I calculated the maximum zone-centre phonon frequency without LO shift, minimum optical phonon frequency and density of 10 crystals of space group P-6m2 that contain oxygen with SevenNet-l3i5+D3(BJ) in SevenNet 0.13.0, and the table below lists the results.

| crystal | max. phonon at Γ, no LO shift (cm⁻¹) | min. optical phonon at Γ (cm⁻¹) | density (g/cm³) |
|---|---|---|---|
| GaInCu2O4 | 710.82 | 27.39 | 6.26 |
| Sc2AlInO6 | 763.59 | -77.42 | 4.61 |
| SnSiO4 | 1169.61 | -123.93 | 2.58 |
| AlGaIn2O6 | 691.69 | 86.47 | 6.14 |
| KCdCClO3 | 1380.88 | -176.91 | 3.53 |
| KCdHCO3 | 1429.20 | -162.00 | 3.69 |
| Sc2AlBiO6 | 838.76 | -230.48 | 5.45 |
| YSc2AlO6 | 800.67 | -152.07 | 4.05 |
| Ga2InCuO4 | 704.61 | 29.03 | 6.61 |
| TiSiO4 | 1143.34 | -48.08 | 1.86 |

As a rule, a higher maximum zone-centre phonon frequency without LO shift goes with a lower density in this table. An exception I find is KCdHCO3, whose maximum zone-centre phonon frequency without LO shift (1429.20 cm⁻¹) is higher than that of TiSiO4 (1143.34 cm⁻¹) while its density (3.69 g/cm³) is higher than that of TiSiO4 (1.86 g/cm³). A negative value in this table of phonon frequencies stands for an imaginary frequency. I take that to mean the structure is not stable in this form.